Below you will find 12 crystals of space group C2/m with their shear modulus, volume per atom, longitudinal speed of sound and formation energy, all of them computed with PET-OMat-S in UPET 0.3.1.

| crystal | shear modulus (GPa) | volume per atom (Å³) | longitudinal speed of sound (km/s) | formation energy (eV/atom) |
|---|---|---|---|---|
| Ti2AlN3 | 170 | 9.311 | 9.991 | -1.52 |
| MnCo3 | 106 | 10.915 | 5.562 | 0.06 |
| Sc2Al3InN6 | 104 | 10.933 | 7.660 | -1.04 |
| TiNb2Al9 | 88 | 15.979 | 7.577 | -0.41 |
| FeNi2Mo2 | 77 | 12.758 | 5.815 | 0.01 |
| Ni3Pd2 | 61 | 12.718 | 5.096 | 0.03 |
| Al5Cu4Ag | 52 | 14.788 | 5.532 | -0.17 |
| Ti2SiGe | 44 | 15.490 | 5.839 | -0.50 |
| Ge4Sn3S7 | 31 | 22.284 | 4.310 | -0.29 |
| ZnCd2C3N6 | 26 | 12.779 | 5.301 | -0.02 |
| Sr3Ir2S7 | 15 | 22.121 | 3.875 | -0.96 |
| CsLiAu2S2 | 5 | 32.621 | 1.779 | -0.79 |

On the whole, the shear modulus tends to be higher where the longitudinal speed of sound is higher. Compare TiNb2Al9 and MnCo3: the longitudinal speed of sound is higher for TiNb2Al9 (7.577 km/s, against 5.562 km/s), but the shear modulus is lower (88 GPa, against 106 GPa).

The lowest shear modulus belongs to CsLiAu2S2, at 5 GPa. The highest belongs to Ti2AlN3, at 170 GPa. On average, the shear modulus is 17 GPa for the 3 crystals that contain sulfur and 81 GPa for the remaining ones.